### A survey of formation energy and lattice parameter a in crystals of space group I4_1/a

The 13 crystals of space group I4_1/a in the table below are compared by their formation energy and lattice parameter a. Every entry is a calculated value, obtained with PBEsol as implemented in VASP.

```
crystal,formation energy (eV/atom),a (Å)
AuReO4,-0.923,5.4555
KTcS4,-0.432,6.1910
VAlO4,-2.511,4.5227
LaNbO4,-3.258,5.3679
YVO4,-3.103,5.0091
TaBiO4,-2.263,5.3148
MgMn2O4,-1.993,6.0303
AgS4I,0.243,6.0389
NaReO4,-1.785,5.3833
AuSn4,-0.086,6.2271
WBiO4,-1.683,5.3310
HfSnSe4,-0.697,6.4595
BiAsSe4,0.030,6.4016
```

The spread in formation energy is bounded by LaNbO4, at -3.258 eV/atom, and AgS4I, at 0.243 eV/atom. Crystals with a higher formation energy tend, on the whole, to have a larger lattice parameter a as well.

The tendency does not hold everywhere. For AgS4I, the formation energy is 0.243 eV/atom, above the -0.697 eV/atom of HfSnSe4, but the lattice parameter a of AgS4I, 6.0389 Å, is smaller than that of HfSnSe4, 6.4595 Å. The 8 crystals that contain oxygen have a mean formation energy of -2.190 eV/atom, the others one of -0.188 eV/atom.